The following table gives the density and volume per atom of 14 crystals that contain bismuth, as calculated in UPET with PET-OMAD-S. No calculation was needed for the mean atomic mass, since it follows from the formula.

```
crystal	structure	density (g/cm³)	mean atomic mass (u)	volume per atom (Å³)
Ga2In2Bi2SbAs	R3m	6.477	123.0	31.524
In2BiSb	R3m	6.423	140.1	36.221
SrBi2S6	P-31m	4.761	77.5	27.045
Cs2InBiCl6	P4/mmm	3.881	80.2	34.330
Y4BiAs3	Pm-3m	6.417	98.7	25.534
Sr5CaBi2N2	I4/mmm	5.716	92.4	26.845
SrBiAsO6	P312	6.026	51.9	14.314
GeBiSbTe4	I-4m2	6.920	130.5	31.322
Li2AgBi	P4/mmm	7.338	82.7	18.709
LaBi	rock salt	8.068	173.9	35.803
CdBiBrO2	P2_1/m	7.251	86.7	19.846
BiSe3	R3m	7.450	111.5	24.848
BiAs	C2/m	8.643	142.0	27.271
CaMg2BiAs	P3m1	4.741	74.5	26.099
```

The mean atomic mass and the density mostly move in the same direction. A crystal with a higher mean atomic mass usually also has a higher density. Comparing In2BiSb with Li2AgBi shows an exception. The mean atomic mass of In2BiSb is higher (140.1 u against 82.7 u), while its density is lower (6.423 g/cm³ against 7.338 g/cm³). The volume per atom explains the result. At 36.221 Å³, the atoms of In2BiSb take up more room than those of Li2AgBi, at 18.709 Å³. Since density is mean atomic mass divided by volume per atom, this makes In2BiSb the less dense crystal despite its heavier atoms. Taking the 3 crystals that contain strontium as one group, their mean density is 5.501 g/cm³. The remaining crystals have a mean of 6.692 g/cm³. Although In2BiSb and BiAs share almost the same mean atomic mass (140.1 u against 142.0 u), the density of In2BiSb is 6.423 g/cm³ and that of BiAs is 8.643 g/cm³. The density ranges from 3.881 g/cm³ for Cs2InBiCl6 to 8.643 g/cm³ for BiAs.